For a first look at films with (110) faces, the table shows the mean nearest-neighbour distance and surface energy of 13 of them, as calculated with PBE in CP2K.

<table>
<tr><th>crystal</th><th>crystal structure</th><th>film</th><th>mean nearest-neighbour distance (Å)</th><th>surface energy (J/m²)</th></tr>
<tr><td>BaS(110)</td><td>rock salt</td><td>20.2 Å</td><td>3.16</td><td>0.68</td></tr>
<tr><td>LiPb(110)</td><td>CsCl type</td><td>12.6 Å</td><td>3.09</td><td>0.46</td></tr>
<tr><td>Ta(110)</td><td>bcc</td><td>7.0 Å</td><td>2.81</td><td>2.46</td></tr>
<tr><td>AlSb(110)</td><td>zinc blende</td><td>8.8 Å</td><td>2.69</td><td>0.54</td></tr>
<tr><td>Mo(110)</td><td>bcc</td><td>8.9 Å</td><td>2.67</td><td>2.89</td></tr>
<tr><td>LuNiP(110)</td><td>half-Heusler</td><td>6.1 Å</td><td>2.46</td><td>1.50</td></tr>
<tr><td>HfSnS4(110)</td><td>Imma</td><td>5.2 Å</td><td>2.42</td><td>0.36</td></tr>
<tr><td>NiSiGe(110)</td><td>half-Heusler</td><td>7.8 Å</td><td>2.39</td><td>0.87</td></tr>
<tr><td>HfC(110)</td><td>zinc blende</td><td>3.6 Å</td><td>2.06</td><td>1.93</td></tr>
<tr><td>Si4GeC(110)</td><td>P-1</td><td>9.2 Å</td><td>2.02</td><td>1.83</td></tr>
<tr><td>VN(110)</td><td>zinc blende</td><td>13.8 Å</td><td>1.88</td><td>1.41</td></tr>
<tr><td>TiO2(110)</td><td>I4_1/amd</td><td>12.0 Å</td><td>1.88</td><td>1.09</td></tr>
<tr><td>SiO2(110)</td><td>rutile</td><td>12.0 Å</td><td>1.74</td><td>1.12</td></tr>
</table>

The surface energy does not follow the mean nearest-neighbour distance in any clear way for these crystals.